How films with (0001) faces compare in net spin moment per atom and density of states near the Fermi level

What follows are the calculated net spin moment per atom and density of states near the Fermi level of 8 films with (0001) faces. The method was PBE, and the program was GPAW. A separate method, PBEsol, was used to relax the structures first.

```
crystal       crystal structure                     film  net moment per atom (μB)  DOS within 0.2 eV of the Fermi level (states/eV per atom)
Mn3Sn(0001)            P6_3/mmc                    4.2 Å                     2.073                                                      1.328
GaFe3(0001)            P6_3/mmc                    4.1 Å                     1.775                                                      1.202
CoNi(0001)                    –   8 Å, Ni at the surface                     1.180                                                      1.047
Co(0001)               P6_3/mmc                   13.9 Å                     1.602                                                      0.845
Fe3Ge(0001)            P6_3/mmc                    6.2 Å                     1.674                                                      0.824
CrSn2(0001)                   –  10 Å, Cr at the surface                     0.982                                                      0.795
CrWSn4(0001)                  –   10 Å, W at the surface                     0.491                                                      0.696
CoCu(0001)                    –   8 Å, Cu at the surface                     0.795                                                      0.519
```

Mn3Sn(0001) has the largest net spin moment per atom in the table. The smallest belongs to CrWSn4(0001). There is a clear tendency here. The density of states near the Fermi level is usually higher when the net spin moment per atom is larger. Fe3Ge(0001) and CoNi(0001) go against this tendency. Fe3Ge(0001) has the larger net spin moment per atom, 1.674 μB against 1.180 μB. Yet its density of states near the Fermi level is lower, 0.824 states/eV per atom against 1.047 states/eV per atom.